The elastic constant C12, elastic constant C13 and mean nearest-neighbour distance of crystals of space group P4/mmm that contain nitrogen

The table below lists the elastic constant C12, elastic constant C13 and mean nearest-neighbour distance of 15 crystals of space group P4/mmm that contain nitrogen, which we calculate with MACE-MPA-0 in MACE. The column for mean atomic mass comes from the formula alone and not from the calculations.

| crystal | mean atomic mass (u) | C12 (GPa) | C13 (GPa) | mean nearest-neighbour distance (Å) |
|---|---|---|---|---|
| Li5MoAs2N | 32.7 | 34.79 | 34.5 | 2.226 |
| Mg2Co2N | 36.1 | 39.19 | 89.7 | 2.114 |
| GaInN2 | 53.1 | 73.77 | 133.8 | 2.242 |
| ScNi4N5 | 35.0 | 107.58 | 92.2 | 1.796 |
| Lu2PN | 98.7 | 110.41 | 58.1 | 2.588 |
| Ni8CN | 49.6 | 141.76 | 139.6 | 1.997 |
| Cr6IrRuN2 | 63.3 | 150.45 | 149.0 | 2.047 |
| V8CN | 43.4 | 167.49 | 173.2 | 2.128 |
| ZrVN2 | 42.5 | 171.33 | 144.4 | 2.202 |
| TiCrN2 | 32.0 | 173.89 | 123.8 | 2.054 |
| Hf5CrN6 | 85.7 | 210.40 | 166.9 | 2.179 |
| Ti3NbN4 | 36.6 | 240.65 | 108.7 | 2.105 |
| HfTi2MoN4 | 53.3 | 243.39 | 134.7 | 2.106 |
| HfNbCN | 74.4 | 249.79 | 151.3 | 2.255 |
| TaMoN2 | 76.2 | 453.74 | 198.3 | 2.203 |

Where the elastic constant C13 is higher, the elastic constant C12 is mostly higher too. The tendency does not hold for Cr6IrRuN2 and Ti3NbN4. With 149.0 GPa against 108.7 GPa, Cr6IrRuN2 has the higher elastic constant C13, yet its elastic constant C12 is lower: 150.45 GPa against 240.65 GPa. The elastic constant C13 ranges from 34.5 GPa for Li5MoAs2N to 198.3 GPa for TaMoN2.